## Computed maximum zone-centre phonon frequency without LO shift and volume per atom for crystals of three elements

Let me start with what is in the table: 8 crystals of three elements and their maximum zone-centre phonon frequency without LO shift and volume per atom, each value from a UPET calculation with PET-MAD-S 1.6+D3(BJ).

| crystal | structure | max. phonon at Γ, no LO shift (cm⁻¹) | volume per atom (Å³) |
|---|---|---|---|
| Cs2SiF6 | Fm-3m | 723.6 | 19.1 |
| CsYF4 | R-3m | 472.1 | 18.2 |
| RbLuO2 | R-3m | 472.1 | 16.0 |
| Al2SeS | P3m1 | 456.3 | 23.3 |
| TiSnS4 | I-4 | 416.3 | 25.7 |
| Mg4SiGe | P4/mmm | 346.7 | 20.9 |
| YCuTe2 | P3m1 | 191.5 | 27.5 |
| ZnCdTe2 | P-4m2 | 176.4 | 31.1 |

Of all the crystals here, Cs2SiF6 gives the highest maximum zone-centre phonon frequency without LO shift, 723.6 cm⁻¹, and ZnCdTe2 the lowest maximum zone-centre phonon frequency without LO shift, 176.4 cm⁻¹. There's a trend here: go to a higher maximum zone-centre phonon frequency without LO shift and the volume per atom tends to be smaller. Not every pair fits. With 723.6 cm⁻¹, Cs2SiF6 has a higher maximum zone-centre phonon frequency without LO shift than RbLuO2 (472.1 cm⁻¹), and still its volume per atom of 19.1 Å³ is larger than that of RbLuO2, 16.0 Å³.